A table of volume per atom and density for crystals that contain silicon

For 13 crystals that contain silicon we list here the volume per atom and density, which were obtained from calculations with r2SCAN, carried out in the unnamed plane-wave code.

| crystal | structure | volume per atom (Å³) | density (g/cm³) |
|---|---|---|---|
| Zr3HfSi8 | P-1 | 16.6 | 5.640 |
| HfNb2Si6 | C222 | 15.0 | 6.554 |
| ZrWSi2Ge2 | Amm2 | 15.6 | 8.429 |
| HfTiIr2Si4 | Pm | 14.7 | 10.203 |
| Si9GeC4 | Cm | 14.2 | 3.120 |
| MgAlSi | P4/nmm | 17.8 | 2.470 |
| SiGeSn2O8 | Cmm2 | 10.2 | 6.309 |
| NiRu3Si8 | Pm-3m | 14.4 | 5.653 |
| Ti3Ni3SiGe2 | P-62m | 13.4 | 6.779 |
| Ti2W2SiGe | P4mm | 15.9 | 9.847 |
| TiNiSi | P-62m | 13.0 | 5.729 |
| CoNiSi2Ge2 | R3m | 13.8 | 6.420 |
| TiVSiGe | Cmm2 | 14.3 | 5.783 |

The volume per atom and the density of these crystals do not appear to be related in any clear way. A crystal's density equals the average mass of its atoms divided by the volume each atom occupies. When these are given in u and Å³, the quotient times 1.6605 is the density in g/cm³. Among these crystals the volume per atom is largest for MgAlSi, at 17.8 Å³, and smallest for SiGeSn2O8, at 10.2 Å³.